## Computed ionisation energy and minimum direct gap across a set of films with (110) faces

For each of 17 films with (110) faces, the following table gives the ionisation energy and minimum direct gap as calculated with HSE06@PBE in GPAW. The geometries used here come from an earlier relaxation with PBEsol.

| crystal | crystal structure | film | ionisation energy (eV) | minimum direct gap (eV) |
|---|---|---|---|---|
| CsBr(110) | CsCl type | 15.0 Å | 6.051 | 5.063 |
| SiO2(110) | C222_1 | 4.4 Å | 9.740 | 7.452 |
| In5Bi2Sb3(110) | – | 12 Å, Bi at the surface | 4.396 | 0.961 |
| Rb3I2Br(110) | P4/mmm | 6.0 Å | 5.800 | 4.334 |
| AlGaO3(110) | C2/m | 11.6 Å | 7.241 | 3.736 |
| InSb(110) | – | 9 Å, Sb at the surface | 4.774 | 1.325 |
| GeSe2(110) | I-42d | 14.3 Å | 6.718 | 2.316 |
| CdTe(110) | zinc blende | 9.1 Å | 5.688 | 2.138 |
| AgCl(110) | rock salt | 9.6 Å | 6.594 | 2.493 |
| MgSiN2(110) | I-42d | 9.8 Å | 6.259 | 4.141 |
| GaN(110) | zinc blende | 4.8 Å | 6.452 | 2.814 |
| BP(110) | – | 10 Å, P at the surface | 6.017 | 2.371 |
| AgGaS2(110) | I-42d | 4.0 Å | 7.107 | 3.754 |
| MgO(110) | rock salt | 4.5 Å | 5.742 | 2.894 |
| GaAgTe2(110) | I-42d | 8.9 Å | 5.612 | 2.078 |
| InP(110) | zinc blende | 16.7 Å | 5.564 | 1.655 |
| LiInSe2(110) | I-42d | 8.4 Å | 6.629 | 2.763 |

Among these crystals, SiO2(110) has the highest ionisation energy, 9.740 eV, and In5Bi2Sb3(110) the lowest ionisation energy, 4.396 eV. Crystals with a higher ionisation energy tend to have a larger minimum direct gap as well. This does not hold for GeSe2(110) compared with Rb3I2Br(110). With a higher ionisation energy, 6.718 eV versus 5.800 eV, GeSe2(110) nonetheless has a smaller minimum direct gap, 2.316 eV versus 4.334 eV. AlGaO3(110) and CsBr(110) provide a further exception: with 7.241 eV, the ionisation energy of AlGaO3(110) is higher than the 6.051 eV of CsBr(110), while the minimum direct gap of AlGaO3(110), at 3.736 eV, is smaller than that of CsBr(110) (5.063 eV).